Each of the 6 point defects in crystals that contain nitrogen in this table has its defect formation energy, outward shift of the neighbours and maximum gap near the Fermi level given, calculated with PBEsol in Quantum ESPRESSO.

| crystal | crystal structure | defect | defect formation energy (eV) | mean outward shift of neighbours (Å) | max. gap near the Fermi level (eV) |
|---|---|---|---|---|---|
| InAlN2 | R-3m | Al-on-In antisite, cell of 28 atoms | −2.606 | −0.13 | 2.0 |
| AlIn2N3 | Cmc2_1 | In-on-Al antisite, cell of 36 atoms | 3.337 | 0.20 | 0.8 |
| AlBN2 | R3m | B-on-Al antisite, cell of 64 atoms | −0.169 | −0.20 | 2.9 |
| Al3Ga2InN6 | Cm | Al vacancy (site 3 of 3), cell of 35 atoms | 9.406 | 0.24 | 1.4 |
| ScIn3N4 | P4/mmm | In-on-Sc antisite, −3% biaxial strain in the (001) plane, cell of 32 atoms | 3.988 | 0.03 | 0.3 |
| B2PN | R3m | N-on-P antisite, cell of 52 atoms | −2.162 | −0.25 | 0.4 |

Crystals with a higher defect formation energy mostly have a larger outward shift of the neighbours too. Compare the B-on-Al antisite in AlBN2 and the Al-on-In antisite in InAlN2. The defect formation energy of the B-on-Al antisite in AlBN2 is higher, −0.169 eV against −2.606 eV, but its outward shift of the neighbours is smaller: −0.20 Å against −0.13 Å. The defect formation energy ranges from −2.606 eV for the Al-on-In antisite in InAlN2 up to 9.406 eV for the Al vacancy in Al3Ga2InN6.